Calculations with LDA in SIESTA gave the band gap and electron affinity of 8 films with (010) faces, which are listed in the table. All structures were taken from prior relaxations with HSE06.

| crystal | crystal structure | film | band gap (eV) | electron affinity (eV) |
|---|---|---|---|---|
| Ga2O3(010) | Pbcn | 5.0 Å | 1.25 | 5.51 |
| Mg2CdSe3(010) | Cc | 19.0 Å | 2.00 | 4.33 |
| Al2BAs3(010) | Imm2 | 17.1 Å | 0.58 | 4.20 |
| Li3AlGa2O6(010) | Cm | 4.6 Å | 2.27 | 4.15 |
| SnPb4TeSe4(010) | R3m | 6.5 Å | 0.62 | 4.13 |
| SrN6(010) | Fddd | 8.6 Å | 3.43 | 2.41 |
| CaAl2O4(010) | P2_1/m | 3.8 Å | 4.00 | 1.68 |
| SrCa4O5(010) | C2/m | 6.8 Å | 2.53 | 0.83 |

In general, the electron affinity was smaller where the band gap was larger. An exception appeared between Ga2O3(010) and Al2BAs3(010). The band gap was 1.25 eV for Ga2O3(010) and 0.58 eV for Al2BAs3(010), but the electron affinity was 5.51 eV and 4.20 eV, so the electron affinity of Ga2O3(010) was larger. Likewise, Mg2CdSe3(010) showed the larger band gap (2.00 eV, compared with 0.62 eV for SnPb4TeSe4(010)), while its electron affinity was larger (4.33 eV, compared with 4.13 eV).